## Comparing crystals of three elements by band gap, formation energy and effective electron mass

For 8 crystals of three elements, we calculated the band gap, formation energy and effective electron mass with PBEsol, using Quantum ESPRESSO 7.5, and gathered the results in the table. One property here is not a result of the calculations at all: the mean atomic mass follows from the formula alone.

| crystal | structure | band gap (eV) | formation energy (eV/atom) | mean atomic mass (u) | electron mass (mₑ) |
|---|---|---|---|---|---|
| Rb4HCl3 | I4/mmm | 3.34 | -1.5328 | 56 | 0.804 |
| InAsO3 | R3m | 2.56 | -1.3770 | 48 | 0.450 |
| ScAl3N4 | Pm-3m | 1.97 | -1.4098 | 23 | 0.383 |
| NaLiS2 | P6_3/mmc | 0.82 | -0.9072 | 24 | 0.369 |
| ZnCd2Te3 | Pm | 0.72 | -0.3654 | 112 | 0.062 |
| NbSe2F | P2_12_12_1 | 0.53 | -1.1378 | 67 | 0.646 |
| MgZn2P2 | P-3m1 | 0.46 | -0.3820 | 43 | 0.206 |
| NbRhSi | half-Heusler | 0.43 | -0.6750 | 75 | 0.171 |

The formation energy generally moves against the effective electron mass. Crystals with a larger effective electron mass mostly show a lower formation energy, even if not all of them do. NbSe2F and ScAl3N4 go against this trend. NbSe2F has the larger effective electron mass (0.646 mₑ against 0.383 mₑ), yet its formation energy is higher, at -1.1378 eV/atom against -1.4098 eV/atom. No crystal in the table exceeds the effective electron mass of Rb4HCl3, at 0.804 mₑ, and none falls below that of ZnCd2Te3, at 0.062 mₑ.